Calculated surface energy, band gap and work function for 9 films with (100) faces that contain arsenic. Method: PBEsol. Code: VASP.

```
crystal        crystal structure    film  surface energy (J/m²)  band gap (eV)  work function (eV)
TaNbAsP(100)                Imm2   6.7 Å                   2.63          0.000                 4.8
LiZrSiAs(100)             P4/nmm   3.6 Å                   1.51          0.000                 4.4
Fe2As(100)                P4/nmm   3.6 Å                   1.49          0.000                 4.6
Ni4BiAs3(100)               Imm2   7.3 Å                   0.93          0.000                 4.8
MoAs2(100)                I4/mmm   6.7 Å                   0.88          0.000                 4.5
BaNi2As2(100)             I4/mmm  12.2 Å                   0.83          0.000                 3.7
BaCu2AsP(100)               I4mm   4.1 Å                   0.79          0.000                 4.5
Zr4As4C(100)              I4/mmm   7.0 Å                   0.77          0.000                 4.2
NaAs(100)             P2_12_12_1   8.9 Å                   0.53          0.000                 3.4
```

Trend: higher surface energy, larger work function. It holds for most rows, not all. One case that does not fit: LiZrSiAs(100) against Ni4BiAs3(100). The surface energy of LiZrSiAs(100) is higher (1.51 J/m² against 0.93 J/m²). Its work function is smaller (4.4 eV against 4.8 eV). Surface energy runs from 0.53 J/m² for NaAs(100) up to 2.63 J/m² for TaNbAsP(100).